For 14 films that contain silicon, I calculated the mean nearest-neighbour distance and surface energy with PET-MAD-S 1.6 as implemented in UPET 0.3.1. The results are collected in the following table.

```
crystal          crystal structure    film  mean nearest-neighbour distance (Å)  surface energy (J/m²)
SiGeO4(001)                   P2_1   7.1 Å                                 1.62                    1.7
V2SiS2N2(11-20)              P-6m2   7.5 Å                                 1.97                    1.5
W2SiC(11-20)                 P-6m2   7.4 Å                                 2.23                    3.1
OsSi(001)                    P2_13  11.9 Å                                 2.38                    3.2
Pt2SiGe(100)                Pmn2_1   7.3 Å                                 2.41                    1.4
TiSi2(100)                    Fddd   5.9 Å                                 2.43                    2.2
TiNbSi4(100)                  Pmma   5.4 Å                                 2.48                    1.9
HfSi(001)                     Pnma  15.6 Å                                 2.54                    2.4
ZrHfSi2(010)                P2_1/m   3.8 Å                                 2.56                    2.0
ZrSi(100)                     Pnma  13.9 Å                                 2.57                    2.6
Zr2SiGe(100)                Pmn2_1   7.6 Å                                 2.60                    1.8
TiSi(010)                     Cmmm   6.1 Å                                 2.62                    1.3
HfTaSi(010)                   Amm2   3.5 Å                                 2.63                    2.1
CaSi(100)                     Cmcm  13.5 Å                                 2.74                    1.2
```

For these crystals, knowing the surface energy says little about the mean nearest-neighbour distance. The mean nearest-neighbour distance ranges from 1.62 Å for SiGeO4(001) to 2.74 Å for CaSi(100).